For 10 point defects in crystals that contain cobalt, the density of states near the Fermi level, outward shift of the neighbours, maximum shift of a host atom and defect formation energy were calculated with r2SCAN using VASP 6.6.1. The results are given in the table.

| crystal | crystal structure | defect | DOS within 0.4 eV of the Fermi level (states/eV per atom) | mean outward shift of neighbours (Å) | max. shift of a host atom (Å) | defect formation energy (eV) |
|---|---|---|---|---|---|---|
| TaCo2Ru | P4/mmm | Ru-on-Ta antisite, cell of 32 atoms | 0.96 | −0.06 | 0.1 | 1.86 |
| CoNiPtSi6 | P3m1 | Ni vacancy, cell of 35 atoms | 0.22 | −0.09 | 0.2 | 3.00 |
| LiCoAs | P4/nmm | As-on-Co antisite, cell of 24 atoms | 0.54 | 0.08 | 0.3 | 1.76 |
| Co3NiSi8 | Pm-3m | Si-on-Co antisite, cell of 24 atoms | 0.22 | 0.13 | 0.1 | 3.12 |
| Zr4Co7Ge6 | Im-3m | Co vacancy (6-fold site), cell of 33 atoms | 0.50 | 0.02 | 0.0 | 1.88 |
| Co2NiS4 | spinel | Ni vacancy, cell of 27 atoms | 0.56 | 0.03 | 0.0 | 1.78 |
| Co4SiGe | Pmc2_1 | Co-on-Si antisite, cell of 24 atoms | 0.72 | 0.01 | 0.1 | 1.37 |
| CoNi3Si8 | Pmmm | Ni vacancy (site 1 of 2), cell of 23 atoms | 0.21 | −0.11 | 0.1 | 2.75 |
| CoNi3 | Cmmm | Ni-on-Co antisite, cell of 32 atoms | 1.04 | 0.00 | 0.0 | −0.01 |
| CoNiSi4 | P4/mmm | Ni vacancy, cell of 23 atoms | 0.22 | −0.05 | 0.1 | 2.86 |

The highest density of states near the Fermi level in the table is found for the Ni-on-Co antisite in CoNi3, with 1.04 states/eV per atom. The lowest density of states near the Fermi level is that of the Ni vacancy in CoNi3Si8, with 0.21 states/eV per atom. In general, the density of states near the Fermi level is lower where the defect formation energy is higher. An exception is the Ru-on-Ta antisite in TaCo2Ru: its defect formation energy is higher than that of the As-on-Co antisite in LiCoAs (1.86 eV against 1.76 eV), yet its density of states near the Fermi level is higher (0.96 states/eV per atom against 0.54 states/eV per atom). A further exception is the Ni vacancy in CoNiPtSi6: its defect formation energy of 3.00 eV is higher than that of the Ni vacancy in CoNi3Si8 (2.75 eV), yet its density of states near the Fermi level of 0.22 states/eV per atom is higher than that of the Ni vacancy in CoNi3Si8 (0.21 states/eV per atom).

All defects are neutral, and their energies refer to atoms exchanged with the pure elements.